For 12 crystals of three elements, the volume per atom and density given here were calculated with PET-OMat-S, using UPET. No calculation enters the mean atomic mass, which is determined by the formula of each crystal.

| crystal | mean atomic mass (u) | volume per atom (Å³) | density (g/cm³) |
|---|---|---|---|
| Y3TlC (Pm-3m) | 96.6 | 23.813 | 6.738 |
| AlIn7As8 (P-42m) | 89.4 | 28.803 | 5.153 |
| Sc2AlN3 (Imm2) | 26.5 | 13.245 | 3.321 |
| Ga2InN3 (Immm) | 49.4 | 10.938 | 7.497 |
| Sc4GaN5 (R3m) | 32.0 | 14.114 | 3.760 |
| CoMo2S4 (C2/m) | 54.2 | 15.271 | 5.889 |
| Na2SnCl6 (Fm-3m) | 41.9 | 27.733 | 2.511 |
| Nb2PN (P6_3/mmc) | 57.7 | 13.627 | 7.031 |
| HfTi3O8 (Immm) | 37.5 | 11.195 | 5.563 |
| Cd2SO (P4/mmm) | 68.2 | 17.430 | 6.499 |
| HfVMn (Imma) | 94.8 | 15.182 | 10.368 |
| NiHgPb4 (I422) | 181.3 | 26.314 | 11.444 |

A tendency can be seen for the mean atomic mass to be higher in those crystals whose density is higher. One departure from this pattern concerns Ga2InN3 and AlIn7As8. The density of Ga2InN3 is higher (7.497 g/cm³ against 5.153 g/cm³), while its mean atomic mass is lower (49.4 u against 89.4 u). Although its atoms are heavier, AlIn7As8 is the less dense of the two, because they take up more room: a volume per atom of 28.803 Å³ against 10.938 Å³ for Ga2InN3. The density ranges from 2.511 g/cm³ for Na2SnCl6 to 11.444 g/cm³ for NiHgPb4.